Using PBE+U in VASP, we calculated the formation energy, volume per atom and maximum atomic spin moment of 12 crystals of space group Imma, and the results are listed below. The mean atomic mass is not a calculated result. It follows directly from the formula.

```
crystal,formation energy (eV/atom),volume per atom (Å³),max. spin moment of an atom (μB),mean atomic mass (u)
CrTl2FeF7,-2.58,16.60,3.77,59.05
MnTlNiF6,-2.50,15.72,3.84,48.00
CrCuSbO4,-1.59,12.53,2.95,43.04
InNi3F7,-2.18,13.08,1.85,38.53
CsNaCrF6,-2.88,17.29,2.05,35.76
RbMn2F6,-2.95,17.06,4.59,34.37
ZnCrCoO4,-1.88,10.27,2.92,34.33
KMn2F5,-2.87,17.07,4.66,30.50
MnAlNiO4,-2.22,10.38,4.28,29.23
Na2VNiO4,-1.98,10.61,1.76,27.45
Na2VMnF7,-3.09,14.15,4.67,25.90
Li2ScMnF7,-3.43,13.61,4.67,22.43
```

The largest volume per atom in the table belongs to CsNaCrF6 (17.29 Å³). The smallest volume per atom belongs to ZnCrCoO4 (10.27 Å³). On the whole, volume per atom and formation energy pull in opposite directions here: where the volume per atom is larger, the formation energy is usually lower. Exceptions exist. For KMn2F5, the volume per atom is 17.07 Å³ and the formation energy -2.87 eV/atom, for Li2ScMnF7 they are 13.61 Å³ and -3.43 eV/atom, so the volume per atom of KMn2F5 is larger while its formation energy is higher.